## Band gap, formation energy and minimum optical phonon frequency of crystals that contain potassium

The table covers 10 crystals that contain potassium. Each row gives band gap, formation energy and minimum optical phonon frequency as calculated with r2SCAN, using VASP.

```
crystal                   band gap (eV)  formation energy (eV/atom)  min. optical phonon at Γ (cm⁻¹)
KBiF4 (R-3m)                        5.2                       −2.78                               71
K2GaInS4 (I-4)                      2.7                       −1.16                               59
KNaSe (half-Heusler)                2.5                       −1.23                              124
K2PtBr4 (P4/mmm)                    1.7                       −1.40                               53
KBiTe2 (R-3m)                       1.4                       −0.73                               60
K2PtI3Br (Amm2)                     1.4                       −1.23                               32
CsKCdSe2 (P-4m2)                    1.2                       −0.80                               49
K4CdAsP (R3m)                       1.1                       −0.51                               43
KIn3P2Te2 (P-4m2)                   0.6                       −0.54                               15
KCdI3 (cubic perovskite)            0.2                       −1.15                              −34
```

KNaSe has the highest minimum optical phonon frequency in the table, 124 cm⁻¹, and KCdI3 the lowest, −34 cm⁻¹. On the whole, the minimum optical phonon frequency rises with the band gap: where the band gap is larger, the minimum optical phonon frequency tends to be higher too.

K2PtBr4 and KBiTe2 go against this: K2PtBr4 has the larger band gap (1.7 eV against 1.4 eV), yet its minimum optical phonon frequency is lower, 53 cm⁻¹ against 60 cm⁻¹. Averaged over the crystals that contain cadmium, 3 in all, the minimum optical phonon frequency is 19 cm⁻¹. For the rest it is 59 cm⁻¹.

I list imaginary phonon frequencies as negative numbers here. Any negative entry therefore means that the structure is not stable in this form. These calculations do not show whether all of these crystals can be made, and some of them exist only on paper.